A comparison of gap between filled and empty levels and defect formation energy among point defects in crystals that contain oxygen

Using r2SCAN calculations run in VASP, the gap between filled and empty levels and defect formation energy were determined for 17 point defects in crystals that contain oxygen. The results are shown below.

```
crystal	crystal structure	defect	gap between filled and empty levels (eV)	defect formation energy (eV)
InCu7O4	C2/m	Cu vacancy (site 4 of 4), cell of 23 atoms	0.000	0.53
MgZnO2	P3m1	Zn vacancy, cell of 35 atoms	0.000	6.28
La2O3	Ia-3	La vacancy (site 1 of 2), cell of 39 atoms	0.000	14.11
BaSrHf2O6	Cmmm	Hf vacancy, cell of 29 atoms	0.000	18.00
Ba2NbGaO6	P4/mmm	Nb-on-Ga antisite, cell of 40 atoms	0.000	-2.67
HfSiGeSnO8	I-4m2	H interstitial, cell of 25 atoms	0.000	1.81
WMoO6	Pc	W interstitial, cell of 33 atoms	0.000	-0.18
BiVO4	I4_1/a	V interstitial, cell of 25 atoms	0.201	-0.24
Zr2HfTiO8	Cm	O vacancy (site 7 of 8), cell of 35 atoms	0.349	6.37
La3SO3	R-3	Cu interstitial, cell of 29 atoms	0.374	0.77
InCuO2	R-3m	In-on-Cu antisite, cell of 28 atoms	0.424	0.28
ZnCdO2	R3m	O vacancy (next to 1 Cd and 3 Zn), cell of 27 atoms	1.145	3.53
MgSb2O6	P4_2/mnm	O vacancy (site 1 of 2), cell of 35 atoms	1.343	4.22
HfTiO4	I-4m2	Ti vacancy, cell of 29 atoms	1.379	17.20
MgZnSnO4	Imma	Zn-on-Mg antisite, cell of 28 atoms	1.982	2.64
Zr3TiO8	Immm	Ti-on-Zr antisite (site 1 of 2), cell of 36 atoms	2.901	1.27
Mg2Al3GaO8	Cm	Ga-on-Al antisite (site 2 of 3), cell of 28 atoms	4.050	3.48
```

For the O vacancy in ZnCdO2 and the Ga-on-Al antisite in Mg2Al3GaO8, the defect formation energy takes almost the same value (3.53 eV and 3.48 eV), whereas the gap between filled and empty levels clearly does not (1.145 eV and 4.050 eV). Neither a rising nor a falling tendency of the gap between filled and empty levels with the defect formation energy can be made out in these data.

The energies listed are for neutral defects, where atoms are exchanged with the pure elements.